### Crystals that contain chromium with their computed density, density of states near the Fermi level and volume per atom

For 6 crystals that contain chromium, the table gives the density, density of states near the Fermi level and volume per atom. These are calculated values, obtained with PBE in VASP 6.6.1. The mean atomic mass is not a calculated result. It follows directly from the chemical formula.

```
crystal,density (g/cm³),mean atomic mass (u),DOS within 0.2 eV of the Fermi level (states/eV per atom),volume per atom (Å³)
CrSb2 (Pnnm),6.908,98.51,0.475,23.68
VCr3Si4 (R3),5.354,39.91,0.935,12.38
CrCo2Si (Heusler),7.361,49.49,0.547,11.16
CrWN2 (P-3m1),11.817,65.96,0.690,9.27
VCr2N3 (R32),6.610,32.83,0.714,8.25
Cr2CN (P-6m2),6.591,32.50,0.489,8.19
```

The largest volume per atom in the table belongs to CrSb2, at 23.68 Å³. At the other end, Cr2CN has the smallest volume per atom, at 8.19 Å³. The mean atomic mass mostly follows the volume per atom. Crystals whose volume per atom is larger generally show a higher mean atomic mass. VCr3Si4 runs against this trend. Its volume per atom is larger than that of CrWN2 (12.38 Å³ against 9.27 Å³), yet its mean atomic mass is lower (39.91 u against 65.96 u). If you separate out the 3 crystals that contain nitrogen, their mean volume per atom comes to 8.57 Å³. The remaining crystals have a mean of 15.74 Å³.